# Results for crystals that contain manganese: net spin moment per atom and band gap

We ran PBE+U calculations in VASP 6.6.1 for 17 crystals that contain manganese, and the table gives their net spin moment per atom and band gap. The crystal structures had been relaxed with PBE before these calculations. The column for mean atomic mass is taken from the formula, not from the calculations.

```
crystal	mean atomic mass (u)	net moment per atom (μB)	band gap (eV)
Mn3Fe2O5 (R-3m)	35.6	2.30	0.00
MnO (P4_2/mmc)	35.5	2.09	0.00
Mn3Co2O5 (R-3m)	36.3	1.97	0.00
YMn2O4 (R-3m)	37.5	1.29	0.00
YMn2O4 (I4_1/a)	37.5	1.00	0.00
SrMnFeAsO6 (R3)	36.9	0.80	0.80
Y2Mn2N3Cl3 (P-6m2)	43.6	0.77	0.00
Ba2MnCoO6 (P4/mmm)	48.5	0.68	0.00
MnZn4S5 (P6_3mc)	47.7	0.50	1.56
Ba2MnCrO6 (P4/mmm)	47.8	0.50	0.00
La4MnS6O (P6_3mc)	68.2	0.42	2.30
K6MnCl8 (Fm-3m)	38.2	0.33	4.18
NaMnO2 (C2/m)	27.5	0.00	2.42
BaMnBiAs (I4/mmm)	119.0	0.00	0.16
MnSiN2 (Pna2_1)	27.8	0.00	2.87
ZrTiMn2O6 (R3)	34.5	0.00	2.79
TiMn2SnO6 (R3)	37.2	0.00	1.88
```

The band gap and the net spin moment per atom tend to move in opposite directions: a larger band gap usually comes with a smaller net spin moment per atom. The tendency does not hold for La4MnS6O and BaMnBiAs. The band gap of La4MnS6O is larger, at 2.30 eV against 0.16 eV, but its net spin moment per atom is larger: 0.42 μB against 0.00 μB.